The following table covers 20 crystals of two elements. Their mean nearest-neighbour distance and formation energy are not measured values but results of r2SCAN+rVV10 calculations that I carried out with VASP.

```
crystal    structure  mean nearest-neighbour distance (Å)  formation energy (eV/atom)
MgTi3     Cu3Au type                                2.929                      0.1750
YPd3      Cu3Au type                                2.888                     -0.8889
Pt3Sn     Cu3Au type                                2.839                     -0.4338
Ti3Al       P6_3/mmc                                2.813                     -0.3071
WTe2        P6_3/mmc                                2.721                     -0.0802
NbMo          P4/mmm                                2.662                      0.1952
P4Te3           R-3m                                2.653                      0.2677
Ta2Cu         P4/mmm                                2.583                      0.7039
Ge3Pb          P-6m2                                2.511                      0.1969
SiGe3          P-3m1                                2.405                      0.0181
AlP      zinc blende                                2.366                     -0.7318
Mo3C2         P4/mbm                                2.244                      0.2258
GeC        rock salt                                2.169                      1.1993
NaB         P6_3/mmc                                2.136                      0.0407
Sn2O3            R-3                                2.084                     -1.7000
TaN            P-62m                                2.083                     -1.4428
AgB         P6_3/mmc                                2.036                      0.4493
BS          wurtzite                                1.901                      0.4084
BS              R-3m                                1.823                     -0.5401
SiH            P-3m1                                1.490                      0.0455
```

Among these crystals, the formation energy reaches its maximum of 1.1993 eV/atom for GeC and its minimum of -1.7000 eV/atom for Sn2O3. Across this set, the formation energy gives no reliable indication of the mean nearest-neighbour distance. Taking the 3 crystals that contain germanium as a group, I obtain a mean formation energy of 0.4714 eV/atom, against -0.2125 eV/atom for all other entries.